**Calculated mean nearest-neighbour distance, density and density of states near the Fermi level for crystals of three elements**

This entry collects mean nearest-neighbour distance, density and density of states near the Fermi level of 19 crystals of three elements. We calculated everything with r2SCAN, using the unnamed plane-wave code.

```
crystal   structure  mean nearest-neighbour distance (Å)  density (g/cm³)  DOS within 0.2 eV of the Fermi level (states/eV per atom)
ThAlIr        P-62m                               2.8058            12.10                                                        0.5
Ag2Au3Sn       C2/m                               2.8644            13.84                                                        0.2
LaAlSi2       P-3m1                               2.6442             4.24                                                        0.3
Ti3TaC4       Pm-3m                               2.1828             7.44                                                        0.2
Rh2SiGe      Pmc2_1                               2.4273             8.87                                                        0.3
TiAgS2        P-3m1                               2.5446             5.21                                                        0.6
TiAgS2          R3m                               2.5359             5.18                                                        0.6
ZrTiN2          R3m                               2.0221             5.10                                                        0.4
HfAlCu2        P4mm                               2.5851             9.34                                                        0.5
Ti2HgN2        P4mm                               2.0720             6.53                                                        0.5
NiAg2Sn          Pm                               2.6828             9.68                                                        0.4
TiTa3C4      I4/mmm                               2.2070            12.19                                                        0.3
TaCrN        P4/nmm                               2.1018            12.40                                                        0.3
Lu3Sc5S       P-62m                               2.9470             5.99                                                        1.1
LiScGe       P6_3mc                               2.6051             4.04                                                        0.2
V4C3O          R-3m                               2.0431             5.88                                                        0.5
InAu2Pd       I-4m2                               2.9032            14.62                                                        0.4
PdPtSi        P-62m                               2.4374            12.66                                                        0.2
Mg6AlSn       P-6m2                               3.0820             2.83                                                        0.3
```

The mean nearest-neighbour distance of Mg6AlSn is largest in the table at 3.0820 Å, while that of ZrTiN2 is smallest at 2.0221 Å. We see no clear connection between mean nearest-neighbour distance and density for these crystals.